The data set contains 10 films that contain copper. For each, the mean nearest-neighbour distance and surface energy were calculated with PET-OMAD-S, using UPET.

| crystal | crystal structure | film | mean nearest-neighbour distance (Å) | surface energy (J/m²) |
|---|---|---|---|---|
| CuRu3(11-20) | P-6m2 | 5.4 Å | 2.49 | 3.108 |
| Cu6Pt(100) | C2/m | 12.9 Å | 2.49 | 1.760 |
| YCu2Si2(100) | I4/mmm | 3.9 Å | 2.44 | 1.683 |
| Cu2Ag(11-20) | P-3m1 | 5.4 Å | 2.46 | 1.465 |
| Al3Cu(10-10) | P-3m1 | 9.6 Å | 2.54 | 0.774 |
| CuAgSn(001) | I4/mmm | 6.6 Å | 2.74 | 0.706 |
| InCuAg2(11-20) | P3m1 | 8.9 Å | 2.59 | 0.693 |
| LiCuPb(11-20) | P6_3/mmc | 4.7 Å | 2.69 | 0.643 |
| Cu2Sb(001) | P4/nmm | 12.3 Å | 2.56 | 0.503 |
| CuS2(001) | Pa-3 | 11.4 Å | 2.15 | 0.274 |

Of the crystals listed, CuRu3(11-20) has the highest surface energy (3.108 J/m²) and CuS2(001) the lowest (0.274 J/m²). The surface energy does not follow the mean nearest-neighbour distance in any evident way within this set.